The table below lists the maximum shift of a host atom and outward shift of the neighbours of 7 point defects in crystals that contain oxygen, calculated with MACE-MPA-0 in MACE 0.3.16.

```
crystal    crystal structure                                                     defect  max. shift of a host atom (Å)  mean outward shift of neighbours (Å)
Mg6CdFeO8             P4/mmm  O vacancy (next to 1 Cd, 1 Fe and 4 Mg), cell of 31 atoms                           0.70                                 -0.09
ZrHfSi2O8              I-4m2          Zr-on-Si antisite (site 2 of 2), cell of 36 atoms                           0.52                                  0.22
IrMoO5                  Amm2                               Ir vacancy, cell of 27 atoms                           0.46                                  0.13
ZrHf3O8                 Pmm2                 Hf vacancy (site 2 of 2), cell of 23 atoms                           0.32                                  0.27
TaNb2VO8                Cmm2                  O vacancy (site 4 of 4), cell of 23 atoms                           0.28                                  0.13
Fe2BiSbO6                 R3          Sb-on-Fe antisite (6-fold site), cell of 30 atoms                           0.27                                 -0.05
In2O3                   R-3c                               In vacancy, cell of 29 atoms                           0.23                                  0.21
```

The largest outward shift of the neighbours in the table belongs to the Hf vacancy in ZrHf3O8, at 0.27 Å, while the smallest is that of the O vacancy in Mg6CdFeO8, at -0.09 Å. Within this table, the outward shift of the neighbours and the maximum shift of a host atom show no clear relation to each other.